This table covers 8 molybdenum-doped crystals that contain oxygen. Its columns hold the gap between filled and empty levels and substitution energy, which we obtain from PBE calculations in Quantum ESPRESSO.

| crystal | crystal structure | defect | gap between filled and empty levels (eV) | substitution energy (eV) |
|---|---|---|---|---|
| TaNbO5 | Pmm2 | Mo-doped, cell of 28 atoms | 0.0 | 3.97 |
| K2NbBiO6 | Fm-3m | Mo-doped, cell of 40 atoms | 0.0 | 1.74 |
| Li2TaNbO6 | R3 | Mo-doped, cell of 40 atoms | 0.0 | 3.85 |
| TaNO | P2_1/c | Mo-doped, cell of 24 atoms | 0.0 | 3.28 |
| VO | R-3m | Mo-doped, cell of 32 atoms | 0.0 | 2.76 |
| NbBiO4 | P2/c | Mo-doped, cell of 24 atoms | 0.1 | 3.04 |
| MgTa2O6 | P4_2/mnm | Mo-doped, cell of 36 atoms | 0.2 | 3.90 |
| NbAlO4 | Cmmm | Mo-doped, +2% biaxial strain in the (001) plane, cell of 24 atoms | 0.2 | 2.64 |

The gap between filled and empty levels does not follow the substitution energy in any clear way across these crystals.